## A table of effective hole mass and minimum direct gap for crystals of three elements

We calculated the effective hole mass and minimum direct gap of 17 crystals of three elements with mBJ, using VASP 6.6.1, and collected the results in the table. The structures used here come from an earlier relaxation with PBEsol, a different method.

| crystal | structure | hole mass (mₑ) | minimum direct gap (eV) |
|---|---|---|---|
| AlGa3Sb4 | Pmm2 | 0.2 | 1.09 |
| In2BP3 | I-4m2 | 0.3 | 1.02 |
| Ga2BP3 | I-4m2 | 0.3 | 1.44 |
| Al4SbAs3 | R3m | 0.3 | 1.45 |
| Zn3HgTe4 | Cm | 0.3 | 1.53 |
| ScIn2N3 | P-3m1 | 0.5 | 2.27 |
| HfGe5N8 | R-3m | 0.6 | 2.11 |
| ZrSO | P2_13 | 0.7 | 3.77 |
| ZnSiN2 | R-3m | 0.7 | 4.08 |
| Zn3CdS4 | P3m1 | 0.9 | 2.93 |
| Cs2PtS2 | Immm | 1.3 | 2.17 |
| Ag3BiO3 | R3c | 1.3 | 2.20 |
| K3LiGe4 | Pnma | 1.6 | 1.85 |
| MgGeO3 | Pnma | 1.6 | 4.67 |
| Ba2SnS3 | P-3m1 | 1.7 | 2.41 |
| Li8ZrO6 | R-3 | 1.9 | 6.30 |
| TiSiO4 | Pmmm | 2.3 | 2.33 |

The minimum direct gap ranges from 1.02 eV for In2BP3 up to 6.30 eV for Li8ZrO6. Where the effective hole mass is larger, the minimum direct gap is usually larger too.

ZrSO and K3LiGe4 break the rule: K3LiGe4 has a larger effective hole mass (1.6 mₑ against 0.7 mₑ) and still a smaller minimum direct gap (1.85 eV against 3.77 eV). Take one more pair, TiSiO4 and ZnSiN2. The effective hole mass is 2.3 mₑ for TiSiO4 and 0.7 mₑ for ZnSiN2, so TiSiO4 has the larger effective hole mass. Still, the minimum direct gap of TiSiO4 (2.33 eV) is smaller than that of ZnSiN2 (4.08 eV). Take the 5 crystals that contain oxygen. Their mean minimum direct gap is 3.85 eV, against 2.03 eV for the others.